**Computed shear modulus and elastic constant C33 across crystals of three elements**

Set: 14 crystals of three elements. Quantities: shear modulus and elastic constant C33. Source: MACE-MPA-0 calculations in MACE 0.3.16.

| crystal | shear modulus (GPa) | C33 (GPa) |
|---|---|---|
| HfNb4C5 (R-3m) | 181.9 | 540.37 |
| ZrSiO (P4/nmm) | 111.3 | 429.33 |
| VCrO3 (R-3) | 78.0 | 284.18 |
| HfTaC (P3m1) | 75.3 | 311.74 |
| Ti7VC4 (R3m) | 60.9 | 246.83 |
| Sc2PtIr (P4/mmm) | 47.7 | 178.59 |
| NiRuGe4 (R-3m) | 26.3 | 180.22 |
| In3Sb2P (I-4m2) | 18.8 | 60.32 |
| LaGd3S6 (P3m1) | 17.6 | 70.47 |
| HfSn3Se8 (R-3m) | 16.3 | 55.85 |
| KGdTe2 (R-3m) | 15.5 | 43.92 |
| Cd2SeS (P-4m2) | 13.4 | 52.86 |
| Sn2Te3S (R-3m) | 7.1 | 34.58 |
| CsKI2 (P-3m1) | 5.3 | 21.50 |

A higher shear modulus usually goes with a higher elastic constant C33 in this table. VCrO3 goes against this. Its shear modulus is higher than that of HfTaC (78.0 GPa against 75.3 GPa). Yet its elastic constant C33 is lower (284.18 GPa against 311.74 GPa).